### Computed basal-plane Drude plasma energy and density of states near the Fermi level of crystals that contain scandium

We consider 6 crystals that contain scandium. Their basal-plane Drude plasma energy and density of states near the Fermi level were computed in the unnamed code at the r2SCAN level and are listed below.

| crystal | basal-plane Drude plasma energy (eV) | DOS within 0.2 eV of the Fermi level (states/eV per atom) |
|---|---|---|
| ScHfN2 (R-3m) | 6.75 | 0.222 |
| ScZrN2 (R-3m) | 6.62 | 0.241 |
| ScTiN2 (R-3m) | 5.77 | 0.322 |
| ScIrSi3 (I4mm) | 4.17 | 0.273 |
| ScHfSn (P4/nmm) | 3.22 | 0.558 |
| Sc2C (CdI2 type) | 2.92 | 0.761 |

The density of states near the Fermi level reaches its maximum for Sc2C and its minimum for ScHfN2. The two values are 0.761 states/eV per atom and 0.222 states/eV per atom. The basal-plane Drude plasma energy and the density of states near the Fermi level tend to move in opposite directions. Where the basal-plane Drude plasma energy is higher, the density of states near the Fermi level is mostly lower. Not every pair follows this. ScTiN2 has a basal-plane Drude plasma energy of 5.77 eV, and ScIrSi3 one of 4.17 eV. The density of states near the Fermi level of ScTiN2 is higher, however, at 0.322 states/eV per atom compared with 0.273 states/eV per atom.